**Crystals that contain tellurium and their band gaps**

I ran r2SCAN calculations in VASP for 10 crystals that contain tellurium. The table gives their band gaps. Before these calculations, the structures were relaxed with PBE. The mean atomic mass column comes straight from the formula, not from any calculation.

| crystal | structure | band gap (eV) | mean atomic mass (u) |
|---|---|---|---|
| MgTe | P6_3mc | 3.0 | 76.0 |
| NbTeS | F-43m | 0.0 | 84.2 |
| Hg4SnTeSe4 | R3m | 0.0 | 136.5 |
| MnCdTe2 | Pmn2_1 | 1.1 | 105.6 |
| ZnTeO4 | Pnma | 1.5 | 42.8 |
| Pt2RuTe6 | C2/m | 0.0 | 139.6 |
| Mn2TeSe | P-6m2 | 0.6 | 79.1 |
| Sn2TeSe | R-3m | 0.0 | 111.0 |
| AlGaTeO6 | P-42_1m | 1.9 | 35.6 |
| Ba2Zr2Te3Se3 | P-6m2 | 0.0 | 107.7 |

Crystals with a larger band gap mostly have a lower mean atomic mass. It is a tendency, not a strict rule. MgTe is one case that doesn't fit. Its band gap of 3.0 eV is larger than the 1.5 eV of ZnTeO4. Its mean atomic mass of 76.0 u is higher than the 42.8 u of ZnTeO4. Averaged over the 4 crystals that contain selenium, the band gap is 0.1 eV. For the rest it is 1.2 eV.